**Mean nearest-neighbour distance and surface energy across films with (010) faces**

The numbers below are calculated, not measured: mean nearest-neighbour distance and surface energy for 10 films with (010) faces, obtained with SevenNet-l3i5+D3(BJ) in SevenNet 0.13.0.

```
crystal	crystal structure	film	mean nearest-neighbour distance (Å)	surface energy (J/m²)
YF3(010)	Pnma	3.5 Å	2.22	0.59
ScAl3N4(010)	Cm	8.1 Å	1.87	2.11
AlIn2AsP2(010)	Cm	6.2 Å	2.44	0.86
Ba2LaNbO6(010)	C2/m	12.3 Å	2.18	1.16
YTaPb2O6(010)	Amm2	12.4 Å	2.07	0.70
AlAgO2(010)	Pna2_1	10.3 Å	1.89	1.61
ZnCd3Te4(010)	Cm	4.5 Å	2.69	0.29
ZrHfO4(010)	Pc	10.1 Å	2.07	2.02
Al2SiGeO7(010)	Cm	11.8 Å	1.72	1.83
HfO2(010)	P2_1/c	10.4 Å	2.03	2.64
```

There is a general tendency for the mean nearest-neighbour distance to be smaller when the surface energy is higher, but it is a tendency, not a strict rule. HfO2(010) and Al2SiGeO7(010) go against the trend. The surface energy is higher for HfO2(010) (2.64 J/m² versus 1.83 J/m²), but the mean nearest-neighbour distance of HfO2(010) (2.03 Å) is larger than that of Al2SiGeO7(010) (1.72 Å).